Listed below are 11 crystals of space group Pm together with their density, density of states near the Fermi level and volume per atom, as calculated with r2SCAN using VASP 6.6.1.

```
crystal      density (g/cm³)  DOS within 0.2 eV of the Fermi level (states/eV per atom)  volume per atom (Å³)
TaNb3Si3Ge             7.852                                                      0.359                16.299
TaNi3Si3Ge             7.994                                                      0.406                13.344
Pt2Ir2SiGe3           13.512                                                      0.138                15.677
Zn3Ag3Sn2              8.322                                                      0.282                18.886
PdPt2IrSi4            11.250                                                      0.224                14.782
ZrPd3Si2Ge2            7.668                                                      0.466                16.564
Hf2NbNiSi4             8.199                                                      0.445                15.720
CoPdPt2Si4             9.859                                                      0.267                14.061
HfTiNb2Si4             7.000                                                      0.453                15.554
ZrTiCo2Si4             5.710                                                      0.483                13.424
Pd3Pt2IrGe3           13.439                                                      0.288                15.370
```

The highest density of states near the Fermi level in the table belongs to ZrTiCo2Si4 (0.483 states/eV per atom), the lowest to Pt2Ir2SiGe3 (0.138 states/eV per atom). A crystal with a higher density usually has a lower density of states near the Fermi level, with some exceptions. One counterexample is Hf2NbNiSi4, whose density of 8.199 g/cm³ is higher than that of TaNb3Si3Ge (7.852 g/cm³). Its density of states near the Fermi level of 0.445 states/eV per atom is nevertheless higher than the 0.359 states/eV per atom found for TaNb3Si3Ge. Splitting the table by whether the crystals contain platinum gives a mean density of states near the Fermi level of 0.229 states/eV per atom for those 4 and 0.413 states/eV per atom for the rest. Although the density of Pt2Ir2SiGe3 (13.512 g/cm³) is close to that of Pd3Pt2IrGe3 (13.439 g/cm³), their density of states near the Fermi level differs clearly: 0.138 states/eV per atom against 0.288 states/eV per atom.